# Net spin moment per atom and density of states near the Fermi level for films that contain cobalt: calculated values

Here we have 10 films that contain cobalt. Their net spin moment per atom and density of states near the Fermi level were computed with PBE, using GPAW.

| crystal | crystal structure | film | net moment per atom (μB) | DOS within 0.2 eV of the Fermi level (states/eV per atom) |
|---|---|---|---|---|
| VCoCu(100) | I4mm | 4.5 Å | 0.292 | 1.182 |
| FeCoRu(001) | – | 12 Å, Ru at the surface | 1.534 | 1.415 |
| Co2Ir(001) | C2/c | 4.2 Å | 1.456 | 1.199 |
| CoCuAg(010) | P2_1/m | 5.4 Å | 0.600 | 0.869 |
| CaCo2As2(101) | I4/mmm | 11.2 Å | 0.080 | 0.711 |
| CoCu(11-20) | R-3m | 7.5 Å | 0.856 | 1.049 |
| ZrCoH3(100) | Cmcm | 5.3 Å | 0.122 | 0.430 |
| FeCoB(010) | Pbcm | 5.0 Å | 1.129 | 1.051 |
| GaCo2Sn(110) | P4/mmm | 6.4 Å | 0.218 | 0.897 |
| CoNiPd(11-20) | P3m1 | 3.9 Å | 1.047 | 1.407 |

Of all entries, FeCoRu(001) has the highest density of states near the Fermi level, at 1.415 states/eV per atom, and ZrCoH3(100) the lowest, at 0.430 states/eV per atom. The density of states near the Fermi level and the net spin moment per atom move in the same direction for most of these crystals, with a higher density of states near the Fermi level generally meaning a larger net spin moment per atom. Look at VCoCu(100) and CoCu(11-20) to see that the rule is not strict: VCoCu(100) has a higher density of states near the Fermi level (1.182 states/eV per atom against 1.049 states/eV per atom), but a smaller net spin moment per atom (0.292 μB against 0.856 μB). The density of states near the Fermi level hardly separates VCoCu(100) (1.182 states/eV per atom) from Co2Ir(001) (1.199 states/eV per atom), while the net spin moment per atom does: 0.292 μB for VCoCu(100), 1.456 μB for Co2Ir(001).